The table below lists the maximum shift of a host atom, defect formation energy and outward shift of the neighbours of 8 point defects in crystals that contain lutetium, which we calculate with r2SCAN in VASP.

| crystal | crystal structure | defect | max. shift of a host atom (Å) | defect formation energy (eV) | mean outward shift of neighbours (Å) |
|---|---|---|---|---|---|
| LuInAu2 | Heusler | In vacancy, cell of 31 atoms | 0.154 | 1.6 | -0.15 |
| LuYTa2O8 | C2 | O vacancy (site 4 of 4), cell of 23 atoms | 0.241 | 6.7 | -0.14 |
| LuAl2 | cubic Laves | Al vacancy, cell of 23 atoms | 0.051 | 2.2 | -0.05 |
| LuGa3 | Cu3Au type | Ga vacancy, cell of 31 atoms | 0.070 | 0.3 | -0.04 |
| LuScNi2Sb2 | R3m | Ni vacancy (next to 3 Lu, 4 Sb and 1 Sc), cell of 23 atoms | 0.141 | 0.8 | -0.04 |
| LuNiSb | half-Heusler | Ni vacancy, cell of 23 atoms | 0.128 | 0.7 | -0.03 |
| LuIr | CsCl type | Ir vacancy, cell of 31 atoms | 0.029 | 1.6 | -0.03 |
| La2LuY3O9 | P3m1 | O vacancy (site 6 of 9), cell of 44 atoms | 0.070 | 6.8 | 0.03 |

The table places the O vacancy in La2LuY3O9 at one end of the defect formation energy range, with 6.8 eV, and the Ga vacancy in LuGa3 at the other, with 0.3 eV. In this table, maximum shift of a host atom and defect formation energy show no clear relation. We treat the defects as neutral and compute their energies for atom exchange with the pure elements.